### Calculated net spin moment per atom and density of crystals of space group Immm

Listed here are 10 crystals of space group Immm together with their net spin moment per atom and density, which were computed with PBE using the unnamed code. The column of mean atomic masses is taken from the formulas and does not come from the calculations.

\begin{tabular}{lrrr}
\hline
crystal & net moment per atom (μB) & density (g/cm³) & mean atomic mass (u) \\
\hline
Ni5Pd2 & 0.59 & 9.775 & 72.33 \\
NaLi5MnCl8 & 0.33 & 2.242 & 26.42 \\
ZrCr2N3 & 0.87 & 6.501 & 39.54 \\
Zr2TiS6 & 0.03 & 3.989 & 46.96 \\
Fe2Ni5 & 1.22 & 8.621 & 57.88 \\
Mg3Cu2O5 & 0.20 & 4.804 & 28.00 \\
Mn2WB4 & 0.49 & 9.358 & 48.14 \\
Zr2TiSe6 & 0.06 & 5.672 & 78.24 \\
TiNb2VO8 & 0.21 & 5.072 & 34.38 \\
TbIrSi2 & 1.50 & 9.459 & 101.83 \\
\hline
\end{tabular}

The density and the net spin moment per atom tend to rise together: where the density is higher, the net spin moment per atom is mostly larger too. Zr2TiSe6 and NaLi5MnCl8 go against this: Zr2TiSe6 has the higher density of the two (5.672 g/cm³ against 2.242 g/cm³), yet its net spin moment per atom is smaller (0.06 μB against 0.33 μB).

Among the 3 crystals that contain titanium, the net spin moment per atom averages 0.10 μB, whereas the others give a mean of 0.74 μB. Mn2WB4 and TbIrSi2 nearly match in density, at 9.358 g/cm³ and 9.459 g/cm³, but not in net spin moment per atom, where they give 0.49 μB and 1.50 μB. PBE usually gives volumes slightly larger than measured, and so densities slightly too low.